# Crystals of space group Fd-3m: band gap, elastic constant C44 and Young's modulus

Listed below are 12 crystals of space group Fd-3m with their band gap, elastic constant C44 and Young's modulus, as computed with r2SCAN in the unnamed plane-wave code.

| crystal | band gap (eV) | C44 (GPa) | Young's modulus (GPa) |
|---|---|---|---|
| SnSe2 | 0.655 | 30.33 | 58.59 |
| SnS2 | 1.541 | 38.54 | 73.15 |
| LiGa | 0.000 | 56.01 | 92.84 |
| LiAl | 0.000 | 61.72 | 96.24 |
| VAgO3 | 0.938 | 66.53 | 136.04 |
| Pd | 0.000 | 68.61 | 145.23 |
| AgNbO3 | 1.328 | 69.84 | 156.77 |
| TaAgO3 | 1.393 | 80.35 | 179.23 |
| Co | 0.000 | 114.55 | 246.25 |
| AgPO3 | 1.298 | 121.06 | 270.48 |
| Ti2C | 0.000 | 125.53 | 206.34 |
| Ge3N4 | 2.686 | 243.53 | 438.29 |

The elastic constant C44 is highest for Ge3N4, at 243.53 GPa, and lowest for SnSe2, at 30.33 GPa. In general, the elastic constant C44 is higher where the Young's modulus is higher. Contrary to this tendency, the elastic constant C44 of Co (114.55 GPa) is lower than that of Ti2C (125.53 GPa), even though the Young's modulus of Co (246.25 GPa) is higher than that of Ti2C (206.34 GPa).